**Crystals that contain tantalum compared by elastic constant C13 and c-axis thermal expansion coefficient at 300 K**

The values of elastic constant C13 and c-axis thermal expansion coefficient at 300 K in this table are calculated, not measured. They come from PET-OMAD-S runs in UPET for 7 crystals that contain tantalum.

```
crystal         C13 (GPa)  c-axis thermal expansion coefficient at 300 K (×10⁻⁶/K)
TaAs2 (I4/mmm)         78                                                     14.3
HfTaC2 (R-3m)         180                                                      3.5
TaMo2 (I4/mmm)        162                                                      5.8
TiTaC2 (R-3m)         173                                                      7.0
TaSi2 (I4/mmm)        116                                                     10.4
TaC (WC type)         173                                                      8.5
TaV2N3 (R32)          147                                                      6.1
```

Sorting by elastic constant C13 roughly sorts by c-axis thermal expansion coefficient at 300 K in the opposite direction. The match is not exact. TaC has a higher elastic constant C13 than TaV2N3, at 173 GPa against 147 GPa. Yet its c-axis thermal expansion coefficient at 300 K is larger, at 8.5 ×10⁻⁶/K against 6.1 ×10⁻⁶/K. Of all entries, HfTaC2 shows the highest elastic constant C13 (180 GPa). The lowest elastic constant C13 belongs to TaAs2 (78 GPa).